Calculated work function and surface energy of films that contain germanium

The following values of work function and surface energy were computed for 10 films that contain germanium. All calculations were performed with PBE in GPAW.

```
crystal         crystal structure    film  work function (eV)  surface energy (J/m²)
NiPdGe2(100)               Pmn2_1   7.1 Å                4.43                    1.2
GeSn2Pb(11-20)               P3m1   6.9 Å                4.18                    0.3
Ni2Ge(100)                   Pnma   7.7 Å                4.63                    1.2
CuAuGe2(10-10)              P-3m1   3.4 Å                4.52                    0.5
Ge3SnPb2(100)               I-4m2   6.7 Å                4.58                    0.5
Ta3Si4Ge2(001)               C222  13.3 Å                4.27                    2.3
TiCuGe(100)                  Cmcm   7.5 Å                4.06                    1.6
TaSiGe(0001)               P3_212  11.2 Å                4.27                    2.0
ZrGeTe(100)                P4/nmm   3.8 Å                4.42                    0.7
SrNi2Ge2(100)              I4/mmm   8.4 Å                3.89                    1.0
```

The highest surface energy in the table is found for Ta3Si4Ge2(001), at 2.3 J/m², and the lowest surface energy for GeSn2Pb(11-20), at 0.3 J/m². No clear relation between the work function and the surface energy can be seen in this table.